**Calculated substitution energy, change in volume per atom and distance to the site's neighbours of silicon-doped crystals**

The table below lists the substitution energy, change in volume per atom and distance to the site's neighbours of 13 silicon-doped crystals, all calculated with PET-OMat-S in UPET 0.3.1.

```
crystal,crystal structure,defect,substitution energy (eV),change in volume (%),mean distance to neighbours (Å)
AlPt3,I4/mcm,"Si-doped, cell of 32 atoms",0.972,-0.028,2.767
HfTa2C3,Immm,"Si-doped, −1.5% biaxial strain in the (001) plane, cell of 30 atoms",4.327,1.751,2.389
Ir2SbAsS2,P2_1,"Si-doped, cell of 24 atoms",-0.306,-2.121,2.404
AlGa5Sb6,Cm,"Si-doped, cell of 24 atoms",1.029,0.098,2.670
AlPt,P2_13,"Si-doped, cell of 32 atoms",0.985,-0.138,2.588
Zr2HfTiO8,Pm,"Si-doped, cell of 48 atoms",1.528,2.457,2.034
ZnS,R3m,"Si-doped, cell of 40 atoms",4.154,0.799,2.408
Cu,fcc,"Si-doped, cell of 27 atoms",-0.322,0.262,2.551
AlP,wurtzite,"Si-doped, cell of 36 atoms",2.290,1.046,2.404
In2SbP,P3m1,"Si-doped, +0.5% biaxial strain in the (0001) plane, cell of 36 atoms",0.658,-0.625,2.578
SrZn2P2,P-3m1,"Si-doped, cell of 30 atoms",1.842,0.656,2.472
Al4CoNi3,Im-3m,"Si-doped, cell of 32 atoms",0.289,-0.590,2.426
GaAlAs2,P-4m2,"Si-doped, cell of 32 atoms",1.391,-0.087,2.418
```

Crystals with a larger change in volume per atom mostly have a higher substitution energy as well, though the trend is not strict. Not every crystal fits, though. Si-doped Cu has a change in volume per atom of 0.262 % against -0.138 % for Si-doped AlPt, but its substitution energy, at -0.322 eV, is lower than the 0.985 eV of Si-doped AlPt. The change in volume per atom spans from -2.121 % for Si-doped Ir2SbAsS2 up to 2.457 % for Si-doped Zr2HfTiO8. The 3 crystals that contain antimony have a mean change in volume per atom of -0.883 %, compared with 0.613 % for the rest.